### Crystals of space group Imma that contain nitrogen: lattice parameter c, mean nearest-neighbour distance and density

For 6 crystals of space group Imma that contain nitrogen, the lattice parameter c, mean nearest-neighbour distance and density were calculated with MACE-MPA-0+D3(BJ) using MACE 0.3.16 and are given below.

```json
[
  {"crystal": "Si2PbN4", "c (Å)": 8.47, "mean nearest-neighbour distance (Å)": 1.894, "density (g/cm³)": 7.179},
  {"crystal": "HfSi2N4", "c (Å)": 8.23, "mean nearest-neighbour distance (Å)": 1.866, "density (g/cm³)": 6.912},
  {"crystal": "La2AsN", "c (Å)": 8.10, "mean nearest-neighbour distance (Å)": 2.779, "density (g/cm³)": 6.559},
  {"crystal": "Si2GeN4", "c (Å)": 7.90, "mean nearest-neighbour distance (Å)": 1.822, "density (g/cm³)": 4.971},
  {"crystal": "ScInN2", "c (Å)": 6.43, "mean nearest-neighbour distance (Å)": 2.261, "density (g/cm³)": 6.555},
  {"crystal": "LaZrNO2", "c (Å)": 5.84, "mean nearest-neighbour distance (Å)": 2.173, "density (g/cm³)": 6.483}
]
```

Crystals with a larger lattice parameter c tend to have a higher density as well. An exception is formed by Si2GeN4 and ScInN2: Si2GeN4 has the larger lattice parameter c (7.90 Å against 6.43 Å), yet its density is lower (4.971 g/cm³ against 6.555 g/cm³). The 3 crystals that contain silicon have a mean lattice parameter c of 8.20 Å, against 6.79 Å for the remaining ones.